All of the numbers in the following table come from calculations with PBE, run in VASP. They give the birefringence and volume per atom of 6 crystals that contain barium.

| crystal | birefringence, extraordinary less ordinary index | volume per atom (Å³) |
|---|---|---|
| BaTiAlBO6 (R3) | −0.1926 | 13.5 |
| BaSrZrHfO6 (I-4) | 0.0223 | 14.5 |
| Ba3Zr2TiO9 (P-3m1) | −0.0028 | 14.4 |
| Ba2ZrHfO6 (Fm-3m) | 0.0000 | 15.0 |
| BaS (rock salt) | 0.0000 | 33.6 |
| BaTiB2O6 (R-3) | −0.2761 | 12.5 |

Of all the crystals listed, BaS has the largest volume per atom (33.6 Å³) and BaTiB2O6 the smallest (12.5 Å³). The birefringence and the volume per atom generally go up together here: where the birefringence is higher, the volume per atom is usually larger too.

The comparison of BaSrZrHfO6 with BaS goes against the trend. Although BaSrZrHfO6 has the higher birefringence of the two, 0.0223 rather than 0.0000, its volume per atom is smaller: 14.5 Å³ against 33.6 Å³. It can also help to split the table into groups. The 3 crystals that contain titanium have a mean volume per atom of 13.5 Å³, while the rest have a mean of 21.0 Å³.